**Computed maximum zone-centre phonon frequency without LO shift, density and bulk modulus for a set of crystals of four elements**

For 8 crystals of four elements, the maximum zone-centre phonon frequency without LO shift, density and bulk modulus were determined by calculation. The method was PET-OMat-S and the code was UPET.

| crystal | max. phonon at Γ, no LO shift (cm⁻¹) | density (g/cm³) | bulk modulus (GPa) |
|---|---|---|---|
| HfTiNbN3 (Imm2) | 589 | 9.2 | 267 |
| ZrHfTiN3 (P3m1) | 541 | 8.9 | 243 |
| ScAl2GaN4 (Pm) | 701 | 3.9 | 167 |
| MnCoNiPt (Pmmm) | 243 | 12.2 | 119 |
| Lu3CoPt2Bi3 (Imm2) | 167 | 12.5 | 87 |
| Al5AsP3N (Cm) | 626 | 2.8 | 86 |
| Li4ZnIn2Co (R3m) | 374 | 5.0 | 46 |
| Mg6Te2SeS3 (P3m1) | 375 | 2.9 | 44 |

In broad terms, the density tends to be lower where the maximum zone-centre phonon frequency without LO shift is higher. Comparing HfTiNbN3 with Li4ZnIn2Co illustrates a departure from the trend. With a maximum zone-centre phonon frequency without LO shift of 589 cm⁻¹ against 374 cm⁻¹, HfTiNbN3 might be expected to follow the pattern, yet its density of 9.2 g/cm³ is higher than the 5.0 g/cm³ found for Li4ZnIn2Co.